Electron affinity and minimum direct gap of films with (010) faces that contain oxygen

The table below lists the electron affinity and minimum direct gap of 13 films with (010) faces that contain oxygen, all calculated with PBE in GPAW. The crystal structures had been relaxed beforehand with PBEsol.

| crystal | crystal structure | film | electron affinity (eV) | minimum direct gap (eV) |
|---|---|---|---|---|
| SiGeSn2O8(010) | Cmm2 | 9.6 Å | 6.3 | 0.8 |
| ZrGeO4(010) | Cmmm | 16.7 Å | 6.1 | 1.0 |
| Au2O3(010) | Fdd2 | 12.8 Å | 5.8 | 0.3 |
| TiSnO4(010) | Cmmm | 6.7 Å | 5.1 | 2.4 |
| SiO2(010) | Cc | 13.1 Å | 4.4 | 1.7 |
| CdGeSnO4(010) | – | 10 Å, Ge at the surface | 4.4 | 2.1 |
| TiO2(010) | Pnma | 7.5 Å | 4.3 | 3.4 |
| Hf2WO6(010) | – | 8 Å, W at the surface | 3.9 | 1.6 |
| Ta2O5(010) | Cmmm | 6.5 Å | 3.8 | 2.7 |
| YNbO4(010) | P2/c | 10.8 Å | 3.8 | 3.3 |
| MgSnO2(010) | P2_1/m | 3.5 Å | 3.0 | 1.7 |
| CdBiBrO2(010) | P2_1/m | 6.3 Å | 2.9 | 3.0 |
| LiBeBO3(010) | P-1 | 4.0 Å | 1.1 | 4.5 |

The minimum direct gap is largest for LiBeBO3(010) (4.5 eV) and smallest for Au2O3(010) (0.3 eV). Minimum direct gap and electron affinity broadly run against each other here: a larger minimum direct gap usually comes with a smaller electron affinity. It does not hold for TiSnO4(010) against Hf2WO6(010): minimum direct gap 2.4 eV against 1.6 eV, but electron affinity 5.1 eV against 3.9 eV, so the electron affinity of TiSnO4(010) is larger. A further case: TiO2(010) has a larger minimum direct gap than MgSnO2(010) (3.4 eV as opposed to 1.7 eV), and yet the electron affinity of TiO2(010), 4.3 eV, is larger than that of MgSnO2(010), 3.0 eV. Of the crystals listed, 3 contain germanium. Their mean minimum direct gap is 1.3 eV, whilst the others come to 2.5 eV.